Calculations with PBE+D3(BJ) in GPAW 26.7.0 were made for 6 crystals of three elements, and the formation energy, volume per atom, degree of spin polarisation near the Fermi level and net spin moment per atom obtained from them are listed below.

| crystal | formation energy (eV/atom) | volume per atom (Å³) | degree of spin polarisation (%) | net moment per atom (μB) |
|---|---|---|---|---|
| ZrVO4 (P-3m1) | -2.5749 | 12.649 | 100.0 | 0.17 |
| ZrReS4 (P-6m2) | -0.9192 | 19.258 | 24.6 | 0.03 |
| VPBr (P3m1) | -0.4193 | 18.813 | 95.8 | 0.33 |
| V2Se2S (P-3m1) | -0.3995 | 22.658 | 98.0 | 0.80 |
| Mo2PTe2 (R-3m) | -0.1967 | 20.691 | 37.7 | 0.14 |
| VInTe4 (P-6m2) | -0.0787 | 26.734 | 11.8 | 0.24 |

Crystals with a larger volume per atom tended to have a higher formation energy as well. This did not hold for ZrReS4 and VPBr. The volume per atom of ZrReS4 was larger (19.258 Å³ against 18.813 Å³), while its formation energy was lower (-0.9192 eV/atom against -0.4193 eV/atom). The values of the formation energy spanned the range between ZrVO4, with -2.5749 eV/atom, and VInTe4, with -0.0787 eV/atom.